## Computed minimum direct gaps for a set of crystals that contain titanium

Listed in the table are the minimum direct gaps of 12 crystals that contain titanium, computed with WC using the PySCF 2.15.1 code. Keep in mind that a different method, PBEsol, was used to relax the crystal structures before these calculations were done. Unlike the other columns, the mean atomic mass needs no calculation of this kind, since it is fixed by the formula.

```
crystal                    minimum direct gap (eV)  mean atomic mass (u)
TiO2 (P4_2/mnm)                               1.77                  26.6
TiSiO4 (I-4)                                  4.29                  23.3
BaTiO3 (cubic perovskite)                     1.85                  46.6
KTi2BiO6 (P4/mmm)                             2.22                  44.0
HfTiO4 (P4/nbm)                               3.00                  48.4
BaTiO3 (P4mm)                                 2.19                  46.6
TiSiO4 (F-43m)                                4.27                  23.3
TiSnO3 (cubic perovskite)                     0.98                  42.9
TiO2 (I4_1/amd)                               2.40                  26.6
TiSnO3 (P4mm)                                 2.09                  42.9
TiC (zinc blende)                             0.34                  29.9
TiO2 (fluorite)                               1.84                  26.6
```

There is no obvious tendency connecting minimum direct gap and mean atomic mass in this table, so one cannot be used to guess the other. At one end of the range is TiSiO4 (I-4), whose minimum direct gap is largest in the table at 4.29 eV, and at the other end is TiC, whose minimum direct gap is smallest, at 0.34 eV. The minimum direct gap of BaTiO3 (cubic perovskite), 1.85 eV, is close to the 1.84 eV of TiO2 (fluorite), but the two crystals are clearly apart in mean atomic mass, with 46.6 u and 26.6 u.